Calculated density and mean nearest-neighbour distance of crystals of three elements

For 9 crystals of three elements, the table gives the density and mean nearest-neighbour distance as calculated with MACE-MPA-0. The calculations were run in MACE 0.3.16.

| crystal | structure | density (g/cm³) | mean nearest-neighbour distance (Å) |
|---|---|---|---|
| TiGe3O8 | Imm2 | 4.78 | 1.819 |
| Th2Au3Pt | P-6m2 | 15.22 | 2.915 |
| Al4Ni3Pt | P4/mmm | 7.87 | 2.522 |
| Sr2ZnN2 | I4/mmm | 4.60 | 2.126 |
| Ge2PbSe3 | P-3m1 | 6.52 | 2.888 |
| ScTiCu2 | P4/mmm | 5.70 | 2.707 |
| Y7ScO12 | Pm | 5.47 | 2.247 |
| Zn4CuO5 | I-4m2 | 5.45 | 1.997 |
| TiSiGe | C2/c | 5.47 | 2.607 |

Of the crystals in the table, Th2Au3Pt has the highest density, at 15.22 g/cm³, and Sr2ZnN2 has the lowest, at 4.60 g/cm³. As a general tendency, the density and the mean nearest-neighbour distance rise together: crystals whose density is higher usually have a larger mean nearest-neighbour distance. ScTiCu2 and Al4Ni3Pt are one counterexample. The density of Al4Ni3Pt (7.87 g/cm³) is higher than that of ScTiCu2 (5.70 g/cm³), but the mean nearest-neighbour distance of Al4Ni3Pt (2.522 Å) is smaller than that of ScTiCu2 (2.707 Å).